**Calculated minimum direct gap and electron affinity of films that contain osmium**

Below are 6 films that contain osmium with their minimum direct gap and electron affinity, all computed with PBEsol using VASP.

| crystal | crystal structure | film | minimum direct gap (eV) | electron affinity (eV) |
|---|---|---|---|---|
| OsSbSe(010) | P2_1/c | 12.6 Å | 0.39 | 4.580 |
| OsP2(010) | Pnnm | 11.8 Å | 0.61 | 4.913 |
| OsSe2(001) | Pa-3 | 8.9 Å | 0.27 | 4.543 |
| Mg2OsH6(111) | Fm-3m | 3.8 Å | 3.77 | 1.523 |
| SrCaOsH6(110) | F-43m | 10.4 Å | 2.06 | 1.958 |
| OsS2(001) | Pa-3 | 5.6 Å | 0.62 | 4.348 |

In this table, a larger electron affinity usually comes with a smaller minimum direct gap. The tendency fails for OsP2(010) compared with OsSe2(001). Its electron affinity is larger (4.913 eV against 4.543 eV), but its minimum direct gap is larger (0.61 eV against 0.27 eV). The minimum direct gap ranges from 0.27 eV for OsSe2(001) to 3.77 eV for Mg2OsH6(111).